# Point defects in crystals that contain tungsten and their distance to the site's neighbours, change in volume per atom, substitution energy and density of states near the Fermi level

Below are distance to the site's neighbours, change in volume per atom, substitution energy and density of states near the Fermi level of 13 point defects in crystals that contain tungsten, calculated with PBEsol using VASP 6.6.1.

| crystal | crystal structure | defect | mean distance to neighbours (Å) | change in volume (%) | substitution energy (eV) | DOS within 0.4 eV of the Fermi level (states/eV per atom) |
|---|---|---|---|---|---|---|
| WMo2C3 | P-6m2 | V-doped, cell of 24 atoms | 2.16 | −0.908 | 0.10 | 0.261 |
| Al5CuW2 | P4/mmm | In-doped, cell of 32 atoms | 2.80 | 1.358 | 1.29 | 0.173 |
| Ru6WMo | P-6m2 | Ni-doped, cell of 24 atoms | 2.68 | −0.831 | −0.09 | 0.908 |
| TaWMoN3 | P3m1 | C-doped, cell of 24 atoms | 2.17 | 0.127 | −0.13 | 0.428 |
| NbAl10W | P312 | Hg-doped, cell of 48 atoms | 2.87 | 1.097 | 1.54 | 0.411 |
| AgW4 | I4/mmm | Au-doped, cell of 25 atoms | 2.96 | 0.076 | −0.77 | 0.814 |
| TaW2Mo2C5 | P3m1 | V-doped, cell of 40 atoms | 2.17 | −0.562 | 0.35 | 0.338 |
| HfWO4 | P4/mmm | La-doped, cell of 24 atoms | 2.38 | 3.804 | −0.01 | 0.514 |
| TaW2Si6 | C2/m | Hf-doped, cell of 45 atoms | 2.69 | 0.628 | 0.31 | 0.227 |
| TaWCN | Pmm2 | B-doped, cell of 32 atoms | 2.22 | 0.564 | 0.81 | 0.167 |
| CoWP | Pnma | Hf-doped, cell of 24 atoms | 2.77 | 1.152 | −1.85 | 0.636 |
| ZrWC2 | R-3m | V-doped, cell of 28 atoms | 2.22 | −1.735 | 1.79 | 0.357 |
| TaWN2 | P-6m2 | O-doped, cell of 36 atoms | 2.28 | 0.768 | −0.07 | 0.386 |

Crystals with a higher density of states near the Fermi level mostly have a lower substitution energy. Hg-doped NbAl10W and V-doped WMo2C3 go against this: Hg-doped NbAl10W has the higher density of states near the Fermi level of the two (0.411 states/eV per atom against 0.261 states/eV per atom), yet its substitution energy is higher, 1.54 eV against 0.10 eV. The substitution energy is highest for V-doped ZrWC2 and lowest for Hf-doped CoWP, at 1.79 eV and −1.85 eV respectively. These are neutral defects, and their energies take the pure elements as the source and sink of atoms.